# Single layers that contain sulfur and their calculated ionisation energy and band gap

Here we collect 9 single layers that contain sulfur together with their ionisation energy and band gap. Every value was calculated with PBE, using GPAW. We did not relax the structures with the same method: that step had already been done with PBE+D3(BJ).

```
crystal,ionisation energy (eV),band gap (eV)
Hf3TiSe7S,5.54,0.377
ZrSeS,5.72,0.502
ZrS2,6.35,0.976
ZrHfS4,6.37,1.096
ZrHf2S6,6.36,1.157
Sb2S3,5.96,1.353
MoS2,5.93,1.764
WMoS4,5.81,1.780
GaS,6.28,2.544
```

If we sort the crystals by ionisation energy, their band gap follows no clear pattern. Averaged over the 4 crystals that contain zirconium, the ionisation energy is 6.20 eV, compared with 5.90 eV for the remaining crystals.